Below are 7 films with (0001) faces with their ionisation energy and band gap. All values were calculated with PBE using VASP 6.6.1.

```json
[
  {"crystal": "K3P(0001)", "crystal structure": "P6_3/mmc", "film": "20.3 Å", "ionisation energy (eV)": 2.1, "band gap (eV)": 0.2},
  {"crystal": "Ge(0001)", "crystal structure": "P6_3/mmc", "film": "13.4 Å, H-capped", "ionisation energy (eV)": 4.4, "band gap (eV)": 0.0},
  {"crystal": "Si(0001)", "crystal structure": "P6_3/mmc", "film": "9.5 Å, H-capped", "ionisation energy (eV)": 4.6, "band gap (eV)": 0.9},
  {"crystal": "Sn(0001)", "crystal structure": "P6_3/mmc", "film": "7.7 Å, H-capped", "ionisation energy (eV)": 4.7, "band gap (eV)": 0.1},
  {"crystal": "Rh2O3(0001)", "crystal structure": "R-3c", "film": "9.4 Å", "ionisation energy (eV)": 5.0, "band gap (eV)": 0.4},
  {"crystal": "GdH3O3(0001)", "crystal structure": "P6_3/m", "film": "7.2 Å", "ionisation energy (eV)": 5.3, "band gap (eV)": 3.4},
  {"crystal": "TiZnO3(0001)", "crystal structure": "R-3", "film": "14.1 Å", "ionisation energy (eV)": 6.3, "band gap (eV)": 3.1}
]
```

Ionisation energy and band gap tend to rise together in this table. Ge(0001) goes against this: its ionisation energy is higher than that of K3P(0001) (4.4 eV against 2.1 eV), yet its band gap is smaller (0.0 eV against 0.2 eV). Of all entries, GdH3O3(0001) has the largest band gap, at 3.4 eV, and Ge(0001) the smallest, at 0.0 eV.